# Results for crystals that contain antimony: volume per atom and maximum zone-centre phonon frequency without LO shift

This entry records the volume per atom and maximum zone-centre phonon frequency without LO shift of 9 crystals that contain antimony. The values came from PET-MAD-S 1.6+D3(BJ) calculations run in UPET 0.3.1.

| crystal | structure | volume per atom (Å³) | max. phonon at Γ, no LO shift (cm⁻¹) |
|---|---|---|---|
| BiSbTe3 | P2/m | 33.972 | 168.3 |
| Bi2Sb2Te5S | Pm | 32.343 | 219.9 |
| Sb2SeSI2 | Pmn2_1 | 31.015 | 317.8 |
| BiSb3Te3Se3 | Cm | 30.331 | 193.2 |
| Sb4Se3S3 | Pm | 26.118 | 314.7 |
| Al6Sb2As3P | Pmm2 | 24.188 | 426.9 |
| LiSbS2 | P-3m1 | 20.051 | 338.7 |
| Al2B4SbN5 | Amm2 | 13.271 | 1650.3 |
| Li2BiSbO6 | R3 | 10.746 | 736.4 |

The volume per atom ranged from 10.746 Å³ for Li2BiSbO6 up to 33.972 Å³ for BiSbTe3. A higher maximum zone-centre phonon frequency without LO shift tended to go with a smaller volume per atom in this table. Against this tendency, the volume per atom of Bi2Sb2Te5S (32.343 Å³) was larger than that of BiSb3Te3Se3 (30.331 Å³), even though Bi2Sb2Te5S had the higher maximum zone-centre phonon frequency without LO shift (219.9 cm⁻¹ against 193.2 cm⁻¹). For the 3 crystals that contain tellurium, the mean volume per atom came to 32.215 Å³. For the remaining crystals it came to 20.898 Å³. Whether every one of these crystals can actually be made was not settled by the calculations, and some are known only on paper.